**Table of volume per atom, density and minimum optical phonon frequency for crystals that contain phosphorus**

This table holds calculated volume per atom, density and minimum optical phonon frequency for 9 crystals that contain phosphorus. The method is PBEsol, the program VASP 6.6.1.

```
crystal          volume per atom (Å³)  density (g/cm³)  min. optical phonon at Γ (cm⁻¹)
Lu4Bi3P (Pm-3m)                 26.66           10.572                            23.29
LuGaAsP (Pmm2)                  25.49            5.710                            47.34
Ga4SbAs2P (Cm)                  23.39            5.160                            47.37
In4As3P (P-43m)                 27.50            5.397                            50.82
GaB2As2P (P3m1)                 15.58            4.836                            75.54
AlGa2P3 (I-4m2)                 20.23            3.548                            96.63
SrMg2AsP (P3m1)                 23.67            3.397                           115.15
Li6PIO5 (F-43m)                 11.36            3.142                           121.32
B3P2N (Cmc2_1)                   9.44            3.176                           201.15
```

Density and minimum optical phonon frequency tend to move in opposite directions, a higher density mostly paired with a lower minimum optical phonon frequency. One exception is In4As3P. Its density is higher than that of Ga4SbAs2P, 5.397 g/cm³ against 5.160 g/cm³, but its minimum optical phonon frequency is higher, 50.82 cm⁻¹ against 47.37 cm⁻¹. The highest minimum optical phonon frequency in the table belongs to B3P2N, 201.15 cm⁻¹, the lowest to Lu4Bi3P, 23.29 cm⁻¹. Similar density does not mean similar minimum optical phonon frequency: Li6PIO5 and B3P2N have 3.142 g/cm³ and 3.176 g/cm³, but 121.32 cm⁻¹ and 201.15 cm⁻¹.